**Calculated mean nearest-neighbour distance and surface energy of films that contain oxygen**

We calculated the mean nearest-neighbour distance and surface energy of 12 films that contain oxygen with rigid-ion Morse, using LAMMPS 22 Jul 2025, and the results are collected in the following table.

| crystal | crystal structure | film | mean nearest-neighbour distance (Å) | surface energy (J/m²) |
|---|---|---|---|---|
| GeSnO4(010) | P2_1/c | 9.9 Å | 1.8269 | 2.0 |
| SiGeO4(010) | Cmmm | 15.3 Å | 1.7937 | 1.9 |
| TiSiO4(010) | Pmc2_1 | 15.3 Å | 1.6457 | 1.7 |
| Al2O3(100) | C2/m | 11.6 Å | 1.7460 | 1.7 |
| TiO2(001) | Pbcn | 7.3 Å | 1.8776 | 1.7 |
| ZrGeO4(010) | P2_1/m | 3.7 Å | 1.8022 | 1.4 |
| MgZn2O3(010) | Imm2 | 4.9 Å | 1.9133 | 1.3 |
| ZrTiO4(100) | C2/m | 6.1 Å | 1.9032 | 1.1 |
| ZnSnO3(001) | C2/m | 17.6 Å | 1.9593 | 1.1 |
| Sr3Al2O6(101) | I4/mmm | 7.4 Å | 2.0129 | 1.0 |
| TiZnO3(0001) | R-3 | 14.1 Å | 1.9241 | 1.0 |
| Li2O(110) | antifluorite | 4.9 Å | 1.9599 | 0.9 |

Crystals with a larger mean nearest-neighbour distance tend to have a lower surface energy. Not all crystals follow this pattern. The mean nearest-neighbour distance is larger for GeSnO4(010) (1.8269 Å) than for TiSiO4(010) (1.6457 Å), whereas the surface energy of GeSnO4(010) (2.0 J/m²) is higher than that of TiSiO4(010) (1.7 J/m²). A further exception is found for TiO2(001) and ZrGeO4(010). Although TiO2(001) has the larger mean nearest-neighbour distance (1.8776 Å against 1.8022 Å), its surface energy is higher than that of ZrGeO4(010) (1.7 J/m² against 1.4 J/m²). Despite a similar mean nearest-neighbour distance, 1.7937 Å for SiGeO4(010) and 1.8022 Å for ZrGeO4(010), the two crystals differ considerably in surface energy: 1.9 J/m² and 1.4 J/m². Averaged over the 3 crystals that contain germanium, the surface energy is 1.8 J/m², and over the others 1.3 J/m².